Oxygen vacancies compared by maximum atomic spin moment and maximum gap near the Fermi level

The following values of the maximum atomic spin moment and maximum gap near the Fermi level refer to 8 oxygen vacancies and were obtained from r2SCAN calculations performed with VASP.

| crystal | crystal structure | defect | max. spin moment of an atom (μB) | max. gap near the Fermi level (eV) |
|---|---|---|---|---|
| YTaO4 | I-4m2 | O vacancy (next to 2 Ta), cell of 29 atoms | 0.00 | 3.08 |
| Zr2HfTiO8 | Cmm2 | O vacancy (site 2 of 4), cell of 23 atoms | 0.00 | 2.44 |
| Ba2HfTiO6 | P4mm | O vacancy (next to 1 Ti), cell of 29 atoms | 0.60 | 2.40 |
| CoMoTeO6 | – | O vacancy (1-fold site), sheet, cell of 35 atoms | 2.71 | 1.05 |
| LiCr3O8 | Pnnm | O vacancy (site 1 of 3), cell of 47 atoms | 2.73 | 0.74 |
| BiFeO3 | R3c | O vacancy, cell of 39 atoms | 3.96 | 0.79 |
| FeSbO4 | I-4m2 | O vacancy (next to 2 Fe and 1 Sb), cell of 35 atoms | 4.02 | 1.10 |
| Na14Mn2O9 | P-3 | O vacancy (site 2 of 3), cell of 24 atoms | 4.33 | 0.45 |

- For most pairs of crystals in the table, the one with the larger maximum atomic spin moment has the smaller maximum gap near the Fermi level.
- The O vacancy in FeSbO4 and the O vacancy in LiCr3O8 illustrate that the relation is not strict: the O vacancy in FeSbO4 has the larger maximum atomic spin moment of the two (4.02 μB against 2.73 μB), yet the larger maximum gap near the Fermi level (1.10 eV against 0.74 eV).
- Among the crystals listed, the O vacancy in YTaO4 has the largest maximum gap near the Fermi level, at 3.08 eV, and the O vacancy in Na14Mn2O9 the smallest, at 0.45 eV.